Table of maximum atomic spin moment, degree of spin polarisation near the Fermi level, volume per atom and density for crystals of four elements

The following table contains calculated values: the maximum atomic spin moment, degree of spin polarisation near the Fermi level, volume per atom and density of 13 crystals of four elements, obtained with PBE in the unnamed plane-wave code. It is usual for PBE to give slightly larger volumes than are measured, and correspondingly slightly lower densities. These calculations do not determine whether every crystal listed can be made. Several exist only on paper.

| crystal | structure | max. spin moment of an atom (μB) | degree of spin polarisation (%) | volume per atom (Å³) | density (g/cm³) |
|---|---|---|---|---|---|
| VAl2BiO6 | R3 | 1.522 | 100 | 10.59 | 6.43 |
| GaInFeO4 | R3m | 3.353 | 93 | 12.25 | 5.89 |
| KTi2TaO6 | P4mm | 0.892 | 69 | 14.30 | 4.78 |
| LaYFe2O6 | P4/mmm | 2.380 | 64 | 11.14 | 6.49 |
| Cr2AuRuO4 | C2/m | 2.360 | 64 | 11.71 | 8.26 |
| FeNi3Pd3Pt | P-4m2 | 3.088 | 58 | 13.43 | 11.53 |
| Fe3CoCuPd | Amm2 | 2.834 | 57 | 12.37 | 8.87 |
| SrCaRu2O6 | I-42m | 1.041 | 46 | 12.04 | 5.87 |
| Ca2RuSnO6 | P4/mmm | 1.030 | 34 | 12.73 | 5.17 |
| Hf2Ta3CrSb2 | Pm | 1.496 | 31 | 18.87 | 13.15 |
| MgNiPd2O4 | C2/m | 0.100 | 19 | 11.30 | 6.61 |
| K2IrMoO6 | P4/mmm | 0.296 | 9 | 12.27 | 6.25 |
| RuSnPb2O6 | P4/mmm | 0.833 | 8 | 13.35 | 9.08 |

GaInFeO4 shows the largest maximum atomic spin moment in the table (3.353 μB), while the smallest belongs to MgNiPd2O4 (0.100 μB). As the degree of spin polarisation near the Fermi level increases, the maximum atomic spin moment mostly increases too. Compare VAl2BiO6 with FeNi3Pd3Pt. The degree of spin polarisation near the Fermi level is higher for VAl2BiO6 (100 %, against 58 %), while the maximum atomic spin moment of VAl2BiO6 is smaller (1.522 μB, against 3.088 μB).